**Calculated formation energy, effective electron mass and density for crystals of three elements**

For 13 crystals of three elements, we calculated the formation energy, effective electron mass and density with PBE, using VASP. The results are collected in the table that follows.

| crystal | structure | formation energy (eV/atom) | electron mass (mₑ) | density (g/cm³) |
|---|---|---|---|---|
| Ta2ZnO6 | P4_2/mnm | -2.54 | 0.95 | 8.1 |
| Ge5SnN8 | F-43m | 0.12 | 0.15 | 6.5 |
| LiTlF4 | R-3m | -2.12 | 0.64 | 6.2 |
| Be3PbO4 | P-62c | -2.26 | 1.59 | 5.8 |
| Li4AuF5 | R-3m | -2.43 | 2.15 | 5.5 |
| WMoO6 | P4/n | -2.06 | 0.25 | 5.5 |
| ZnSiO3 | R3c | -2.01 | 0.30 | 5.4 |
| InAlN2 | Pmn2_1 | -0.59 | 0.17 | 5.4 |
| AlGa2As3 | C222 | -0.39 | 0.04 | 4.6 |
| ZnGeO2 | Cmmm | -0.99 | 0.36 | 4.6 |
| PtPbCl6 | R-3m | -0.75 | 0.73 | 3.6 |
| Rb3VSe4 | I-42m | -0.98 | 1.70 | 2.9 |
| K5CuS3 | P-62m | -0.83 | 0.29 | 2.0 |

Of all the crystals in the table, Ge5SnN8 has the highest formation energy, at 0.12 eV/atom, and Ta2ZnO6 has the lowest, at -2.54 eV/atom. The formation energy and the effective electron mass are broadly linked in an inverse way, in that crystals with a higher formation energy mostly show a smaller effective electron mass. One exception is PtPbCl6. Its formation energy of -0.75 eV/atom is higher than the -2.06 eV/atom of WMoO6, but its effective electron mass, at 0.73 mₑ, is larger than that of WMoO6, at 0.25 mₑ. Likewise, when Rb3VSe4 is compared with LiTlF4, the formation energy is higher for Rb3VSe4 (-0.98 eV/atom, against -2.12 eV/atom for LiTlF4), but the effective electron mass of Rb3VSe4 is larger than that of LiTlF4, with 1.70 mₑ against 0.64 mₑ. ZnGeO2 and Rb3VSe4 are a near match in formation energy (-0.99 eV/atom and -0.98 eV/atom) but not in effective electron mass, which is 0.36 mₑ for ZnGeO2 and 1.70 mₑ for Rb3VSe4.

Volumes calculated with PBE tend to be a little larger than measured ones, so the densities come out a little low.